**Change in volume per atom and distance to the site's neighbours across point defects in crystals that contain oxygen**

Here we have 9 point defects in crystals that contain oxygen, and for each one the change in volume per atom and distance to the site's neighbours were calculated with PBE, using VASP.

| crystal | crystal structure | defect | change in volume (%) | mean distance to neighbours (Å) |
|---|---|---|---|---|
| Ag2PdP2O7 | C2/c | N-doped, cell of 24 atoms | -1.937 | 1.62 |
| TiO2 | C2 | 12.5% Al | 0.622 | 1.77 |
| BeO | wurtzite | 6.25% Li, +2.4% biaxial strain in the (0001) plane | 0.545 | 1.87 |
| SiGeO4 | P2_1/c | Al-doped, cell of 36 atoms | 1.294 | 1.90 |
| AlCo2O4 | Imma | Cu-doped, cell of 28 atoms | 0.145 | 1.98 |
| Mg4Zn3O7 | R-3m | 16.7% Al | 1.938 | 1.98 |
| BaTiO3 | Amm2 | 16.7% Ga | 0.960 | 2.00 |
| Mg6ZnO7 | R-3m | 14.3% N | 1.755 | 2.22 |
| Ba2YCu3O7 | Pmmm | 14.3% Cl | 12.536 | 2.47 |

Ba2YCu3O7 with 14.3% Cl comes out with the largest change in volume per atom in the table, 12.536 %, while N-doped Ag2PdP2O7 has the smallest, -1.937 %. There is a tendency here: where the distance to the site's neighbours is larger, the change in volume per atom is usually larger too. Compare Cu-doped AlCo2O4 with TiO2 with 12.5% Al. The distance to the site's neighbours is larger for Cu-doped AlCo2O4 (1.98 Å against 1.77 Å), but the change in volume per atom of Cu-doped AlCo2O4 is smaller (0.145 % against 0.622 %).